The table lists the effective hole mass, effective electron mass and band gap of 14 crystals that contain aluminium, calculated with TASK in VASP. All structures were taken from an earlier relaxation with HSE06. Mean atomic masses are taken from the formulas, not from the calculations.

```
crystal,structure,hole mass (mₑ),electron mass (mₑ),band gap (eV),mean atomic mass (u)
ZnAlAsSe,R3m,0.3,0.19,2.89,62
ZnAlGaSiAs4,I-4,0.3,0.35,2.21,61
AlCuSe2,I-42d,0.7,0.19,2.36,62
YAlO3,cubic perovskite,0.8,0.50,4.23,33
Sr3Al2O6,I4/mmm,1.1,1.18,3.80,38
Al2CuAuSe4,I-4,0.7,0.18,1.72,79
Al2TeS2,I4_1md,2.0,0.47,3.82,49
SrAlGaSe4,P4/nbm,0.8,0.33,2.92,71
MgAlNO,Pmc2_1,1.5,0.35,4.73,20
AlGaTeS2,Imm2,2.0,0.46,2.98,58
AlAuSe2,I-42d,0.5,0.15,1.31,95
AlCdNO,Pmc2_1,1.1,0.28,1.90,42
YScAlInN4,P2/m,0.8,0.51,2.36,41
Al2CuAsTe2,I-4m2,0.4,0.31,1.67,75
```

Effective electron mass and mean atomic mass mostly change in opposite directions, with larger effective electron masses going along with lower mean atomic masses. ZnAlGaSiAs4 and AlCdNO go against this. ZnAlGaSiAs4 has the larger effective electron mass (0.35 mₑ against 0.28 mₑ), yet its mean atomic mass, 61 u, is higher than that of AlCdNO, 42 u.